**Point defects in crystals that contain indium: calculated change in volume per atom, gap between filled and empty levels and distance to the site's neighbours**

For 10 point defects in crystals that contain indium I calculated the change in volume per atom, gap between filled and empty levels and distance to the site's neighbours with HSE06 in VASP 6.6.1. The results are in the table that follows.

| crystal | crystal structure | defect | change in volume (%) | gap between filled and empty levels (eV) | mean distance to neighbours (Å) |
|---|---|---|---|---|---|
| In2Ge2O7 | C2/m | 25% Si | -2.1 | 4.08 | 1.637 |
| Sc2GaIn2N5 | R3m | 6.67% C | 0.8 | 0.00 | 2.276 |
| InCuSe2 | I-42d | Pd-doped, cell of 32 atoms | -2.2 | 0.00 | 2.480 |
| InAgSe2 | I-42d | Ga-doped, cell of 40 atoms | -1.2 | 1.09 | 2.435 |
| In2O3 | R-3c | 25% Au | 0.6 | 1.59 | 2.210 |
| InCuTe2 | I-42d | 12.5% Bi | 0.6 | 0.00 | 2.769 |
| AgInTe2 | P-4m2 | Ga-doped, cell of 32 atoms | -1.3 | 0.74 | 2.664 |
| InAs | zinc blende | 12.5% B | -7.8 | 0.19 | 2.242 |
| Ga2In3P5 | I-4m2 | 10% Te | 4.4 | 0.00 | 2.778 |
| InSb | wurtzite | 6.25% Cd | -0.7 | 0.00 | 2.810 |

- Sorting the table by distance to the site's neighbours puts most crystals in roughly the reverse order by gap between filled and empty levels, so a larger distance to the site's neighbours usually means a smaller gap between filled and empty levels.
- Not every crystal fits. Compared with Sc2GaIn2N5 with 6.67% C, Ga-doped AgInTe2 has a larger distance to the site's neighbours (2.664 Å versus 2.276 Å) but a larger gap between filled and empty levels (0.74 eV versus 0.00 eV).
- A further counterexample is Ga-doped InAgSe2 compared with InAs with 12.5% B. The distance to the site's neighbours of Ga-doped InAgSe2 is larger (2.435 Å vs. 2.242 Å), while its gap between filled and empty levels of 1.09 eV is larger than the 0.19 eV I computed for InAs with 12.5% B.